Calculated density and minimum optical phonon frequency for crystals of space group Fm-3m

This page collects the calculated density and minimum optical phonon frequency of 11 crystals of space group Fm-3m, obtained with WC in SIESTA.

```
crystal     density (g/cm³)  min. optical phonon at Γ (cm⁻¹)
TiCu3                  8.01                            179.4
BaSrHf2O6              8.00                           -119.9
BaSrPb2O6              7.66                           -203.4
Ba2TiPbO6              7.34                            -55.8
Sr2TiPbO6              6.48                           -181.4
Ba2TiSiO6              6.36                            156.0
Ca2TiPbO6              5.47                           -245.6
Cs2SnI6                5.17                             12.6
HgGeH6                 4.78                            178.1
Na2PdI6                4.76                            -49.6
Cs2LiInCl6             3.66                             48.5
```

TiCu3 has the highest density in the table, 8.01 g/cm³, and Cs2LiInCl6 the lowest density, 3.66 g/cm³. No clear trend connects density with minimum optical phonon frequency in this table.

In this table a negative frequency denotes an imaginary mode. Its presence means the structure is unstable as given.